Results for films with (11-20) faces: band gap and electron affinity

Below are 8 films with (11-20) faces with their band gap and electron affinity. All values come from RPBE calculations run in GPAW 26.7.0. Structures come from an earlier relaxation with PBEsol.

| crystal | crystal structure | film | band gap (eV) | electron affinity (eV) |
|---|---|---|---|---|
| GaInAsN(11-20) | P3m1 | 5.4 Å | 0.3 | 4.378 |
| AlAs(11-20) | wurtzite | 6.0 Å | 1.0 | 4.220 |
| In2SbP(11-20) | P3m1 | 6.6 Å | 0.7 | 4.042 |
| Sn2PbTe2Se(11-20) | P3m1 | 8.8 Å | 0.7 | 3.740 |
| Mg2AsCl(11-20) | R3m | 10.9 Å | 0.8 | 3.624 |
| MgZnSe2(11-20) | R3m | 6.1 Å | 2.4 | 3.307 |
| Zn4TeS3(11-20) | P3m1 | 5.9 Å | 2.4 | 3.231 |
| Ca2IN(11-20) | R-3m | 7.5 Å | 1.3 | 1.984 |

The electron affinity mostly runs against the band gap. A crystal whose band gap is larger usually has a smaller electron affinity. Compare AlAs(11-20) and Sn2PbTe2Se(11-20): the band gap of AlAs(11-20) is larger (1.0 eV against 0.7 eV), while its electron affinity of 4.220 eV is larger than the 3.740 eV of Sn2PbTe2Se(11-20). The 3 crystals that contain arsenic have a mean electron affinity of 4.074 eV, the others one of 3.261 eV. At the two ends of the electron affinity range are GaInAsN(11-20), with 4.378 eV, and Ca2IN(11-20), with 1.984 eV.